Density of states near the Fermi level and work function of films with (10-11) faces

The table below lists the density of states near the Fermi level and work function of 12 films with (10-11) faces, which we calculate with PBEsol in GPAW 26.7.0.

| crystal | crystal structure | film | DOS within 0.2 eV of the Fermi level (states/eV per atom) | work function (eV) |
|---|---|---|---|---|
| Lu2Y4C3(10-11) | – | 9 Å, Lu at the surface | 1.011 | 2.905 |
| InFe4Sn3(10-11) | – | 8 Å, In at the surface | 0.998 | 4.307 |
| Fe4Sn3Pb(10-11) | – | 8 Å, Pb at the surface | 0.935 | 4.223 |
| Ba2N(10-11) | R-3m | 6.7 Å | 0.527 | 2.173 |
| Te6S(10-11) | – | 15 Å, S at the surface | 0.437 | 5.966 |
| CaSi2(10-11) | R-3m | 16.1 Å | 0.361 | 3.897 |
| HfVB4(10-11) | – | 8 Å, Hf at the surface | 0.337 | 3.793 |
| TaVB4(10-11) | – | 8 Å, Ta at the surface | 0.297 | 4.442 |
| MgB2(10-11) | – | 11 Å, Mg at the surface | 0.267 | 3.611 |
| Mg3Sc2B10(10-11) | – | 11 Å, Sc at the surface | 0.245 | 3.758 |
| Zr2HfB6(10-11) | – | 13 Å, Hf at the surface | 0.209 | 4.410 |
| SrAl2Si2(10-11) | P-3m1 | 9.7 Å | 0.065 | 3.607 |

Of all crystals in the table, Te6S(10-11) has the largest work function (5.966 eV) and Ba2N(10-11) the smallest (2.173 eV). In this table, work function and density of states near the Fermi level show no clear relation.